Below are the density and volume per atom for 19 elemental crystals. All values were calculated with optB88-vdW using CP2K.

| crystal | density (g/cm³) | volume per atom (Å³) |
|---|---|---|
| C (diamond) | 3.5 | 5.738 |
| Pd (fcc) | 11.4 | 15.469 |
| Re (fcc) | 20.6 | 14.981 |
| Al (hcp) | 2.7 | 16.892 |
| Pd (R-3m) | 11.4 | 15.476 |
| Ir (fcc) | 21.9 | 14.544 |
| Ge (diamond) | 5.0 | 24.310 |
| W (bcc) | 19.0 | 16.072 |
| Ta (bcc) | 16.5 | 18.171 |
| Al (bcc) | 2.6 | 17.263 |
| Te (P3_121) | 5.9 | 35.765 |
| Hf (bcc) | 13.4 | 22.112 |
| Na (bcc) | 1.1 | 36.273 |
| Ti (bcc) | 4.7 | 16.956 |
| C (R-3m) | 2.2 | 9.058 |
| Ag (fcc) | 9.9 | 18.008 |
| Ta (Fd-3m) | 16.0 | 18.785 |
| Ba (bcc) | 3.7 | 61.813 |
| Ag (R-3m) | 9.8 | 18.266 |

For these crystals, the volume per atom does not follow the density in any clear way. Recall that the density of a crystal equals its mean atomic mass over its volume per atom. In units of u and Å³, a factor of 1.6605 converts the result to g/cm³. Looking at the density column, the highest value belongs to Ir (21.9 g/cm³) and the lowest to Na (1.1 g/cm³).